We calculated the volume per atom and density of 13 crystals of space group I4/mmm with rSCAN, running the calculations in VASP. The table gathers the results. Unlike the other values, the mean atomic mass is simply worked out from the formula of each crystal.

```
crystal	volume per atom (Å³)	density (g/cm³)	mean atomic mass (u)
TiW2	15.8	14.583	138.52
Hf3Ti2O10	10.1	8.703	52.75
NbAl3	15.7	4.591	43.46
GdNi2B2C	10.8	7.868	51.38
Sr2Bi	39.8	5.346	128.07
VAl3	14.4	3.802	32.97
HfNi2Si2	13.3	8.783	70.41
NdAu2Sn2	24.5	10.514	155.12
NdAu2Ge2	20.7	10.973	136.69
BaNi2As2	20.0	6.707	80.91
Al	16.0	2.807	26.98
SrPd2Si2	18.5	6.395	71.33
CaPd2As2	18.9	7.070	80.55
```

Of all the crystals listed, Sr2Bi has the largest volume per atom and Hf3Ti2O10 the smallest volume per atom, with 39.8 Å³ and 10.1 Å³. As a rough rule, crystals with a higher mean atomic mass also tend to have a larger volume per atom. The trend breaks for Hf3Ti2O10 and Al: Hf3Ti2O10 has a higher mean atomic mass (52.75 u, against 26.98 u for Al), but the volume per atom of Hf3Ti2O10 is smaller, at 10.1 Å³ against 16.0 Å³.